The table lists band gap, electron affinity and ionisation energy for 11 films with (110) faces, calculated with PBE in CP2K 2026.2.

| crystal | crystal structure | film | band gap (eV) | electron affinity (eV) | ionisation energy (eV) |
|---|---|---|---|---|---|
| SnSiO4(110) | I4_1/amd | 4.6 Å | 1.724 | 6.11 | 7.83 |
| TiO2(110) | P4_2/mnm | 13.0 Å | 2.033 | 5.42 | 7.46 |
| Cd2As2O7(110) | C2/m | 11.1 Å | 1.749 | 5.53 | 7.28 |
| Y2Si2O7(110) | C2/m | 16.3 Å | 4.282 | 2.12 | 6.40 |
| KCl(110) | CsCl type | 8.1 Å | 4.115 | 1.41 | 5.52 |
| LiGaTe2(110) | I-42d | 4.5 Å | 2.162 | 3.28 | 5.44 |
| AlAs(110) | zinc blende | 10.1 Å | 0.836 | 4.54 | 5.38 |
| GaCuSe2(110) | I-42d | 8.0 Å | 0.947 | 4.20 | 5.15 |
| AlSb(110) | zinc blende | 19.8 Å | 0.685 | 4.15 | 4.84 |
| SiGe(110) | zinc blende | 7.8 Å, H-capped | 1.301 | 3.03 | 4.33 |
| YPbPSe(110) | P4/mmm | 5.9 Å | 0.505 | 3.09 | 3.59 |

The largest value of band gap is found for Y2Si2O7(110), the smallest for YPbPSe(110). The two values are 4.282 eV and 0.505 eV. Crystals with a larger band gap mostly have a higher ionisation energy as well. The tendency does not hold for KCl(110) compared with SnSiO4(110). Although the band gap of KCl(110) is larger (4.115 eV against 1.724 eV), its ionisation energy, 5.52 eV, is lower than the 7.83 eV of SnSiO4(110).